## Films with (0001) faces: surface energy and mean nearest-neighbour distance

None of the numbers in this table were measured. They are the surface energy and mean nearest-neighbour distance of 17 films with (0001) faces, computed with SevenNet-l3i5 in SevenNet.

```
crystal         crystal structure    film  surface energy (J/m²)  mean nearest-neighbour distance (Å)
Li2AgGe(0001)                R-3m  14.4 Å                    0.5                                 2.63
TiNiO3(0001)                  R-3   9.0 Å                    1.6                                 1.88
In3Pd2(0001)                P-3m1  11.3 Å                    0.6                                 2.78
WSiGe(0001)                P3_212   4.5 Å                    1.1                                 2.61
Al4CoIr2(0001)               R-3m  19.9 Å                    1.1                                 2.51
MnFe2(0001)             CdI2 type   9.7 Å                    2.1                                 2.32
Ga2O3(0001)                  R-3c   6.8 Å                    0.8                                 1.88
InCu3O2(0001)                R-3m   9.8 Å                    0.2                                 1.93
Nd(0001)                 P6_3/mmc   8.9 Å                    0.4                                 3.63
TlMo3Te3(0001)             P6_3/m   4.6 Å                    0.6                                 2.79
Lu2O3(0001)                 P-3m1  11.4 Å                    0.8                                 2.22
Mn3Sn(0001)              P6_3/mmc   8.6 Å                    1.3                                 2.72
In2S3(0001)                  R-3c   8.8 Å                    0.0                                 2.60
Co2Ru(0001)             CdI2 type  18.3 Å                    3.8                                 2.54
AlRh3(0001)              P6_3/mmc   8.6 Å                    1.7                                 2.65
InAu3O2(0001)                R-3m  10.1 Å                    0.1                                 2.09
ZnSnO3(0001)                  R-3  14.0 Å                    0.3                                 2.02
```

Of all the crystals in the table, Co2Ru(0001) has the highest surface energy, at 3.8 J/m², and In2S3(0001) has the lowest, at 0.0 J/m². Among these crystals, no consistent link between the surface energy and the mean nearest-neighbour distance stands out. On average, the surface energy is 0.2 J/m² for the 4 crystals that contain indium and 1.2 J/m² for the remaining ones.